Calculated density of states near the Fermi level, maximum atomic spin moment and degree of spin polarisation near the Fermi level for crystals that contain manganese

The table lists the density of states near the Fermi level, maximum atomic spin moment and degree of spin polarisation near the Fermi level of 13 crystals that contain manganese, calculated with optB88-vdW in VASP 6.6.1. The calculations start from structures that had already been relaxed with PBEsol.

```
crystal      structure  DOS within 0.2 eV of the Fermi level (states/eV per atom)  max. spin moment of an atom (μB)  degree of spin polarisation (%)
MnSi         NiAs type                                                       0.96                              0.15                             6.14
HfMnCo            Imma                                                       1.14                              0.81                             8.13
Mn2Fe2Co            Cm                                                       1.53                              0.93                            10.10
Mn2CdGeO6        P-3m1                                                       0.37                              3.09                            11.54
Mn2Ni3Pt3         P4mm                                                       1.01                              3.45                            16.33
Mn2CdNi4Si        R-3m                                                       0.63                              3.26                            17.57
MgMn2Ni4Si        R-3m                                                       0.66                              3.25                            24.44
Mn2Ni4AuSi        R-3m                                                       0.69                              3.27                            26.60
MnFe2Ni5Pt2       P4mm                                                       1.33                              3.15                            34.09
MnSi             P2_13                                                       0.68                              0.96                            39.73
MnCo3Sn3Pb          R3                                                       0.82                              2.46                            51.51
MnCo3Ge3Pb          R3                                                       0.69                              2.09                            54.54
MnCo3Si3Pb          R3                                                       0.58                              1.47                            54.64
```

No crystal in the table exceeds the maximum atomic spin moment of Mn2Ni3Pt3, 3.45 μB, and none falls below that of MnSi (NiAs type), 0.15 μB. Compared crystal by crystal, maximum atomic spin moment and density of states near the Fermi level follow no recognizable pattern.

Not every crystal here is known to exist outside calculations, and this kind of calculation does not show which ones can be made.